## Crystals of space group P4/mmm: effective electron mass, bulk modulus and shear modulus

This section collects effective electron mass, bulk modulus and shear modulus for 8 crystals of space group P4/mmm. The values are results of PBE calculations carried out with SIESTA 5.4.2.

```
crystal    electron mass (mₑ)  bulk modulus (GPa)  shear modulus (GPa)
ScH2F                     1.1                  56                27.30
Sc2BiBrO4                 0.9                  93                22.65
LaH2F                     0.8                  37                12.85
K5ICl4                    0.4                  15                 6.09
Rb5ICl4                   0.4                  13                 5.46
Cs5ICl4                   0.4                  12                 5.18
Ba2ZrSnO6                 0.3                 140                92.52
Li5GaTeN2                 0.2                  34                21.04
```

Of all entries, Cs5ICl4 shows the lowest bulk modulus, 12 GPa, and Ba2ZrSnO6 the highest, 140 GPa. When the crystals are compared pairwise, the one with the higher bulk modulus mostly has the higher shear modulus too. Not every pair follows the rule. For Sc2BiBrO4 the bulk modulus is 93 GPa and for ScH2F it is 56 GPa, yet the shear modulus of Sc2BiBrO4 (22.65 GPa) is lower than that of ScH2F (27.30 GPa). Among the entries, 3 contain chlorine. Their mean bulk modulus is 13 GPa, compared with 72 GPa for the rest.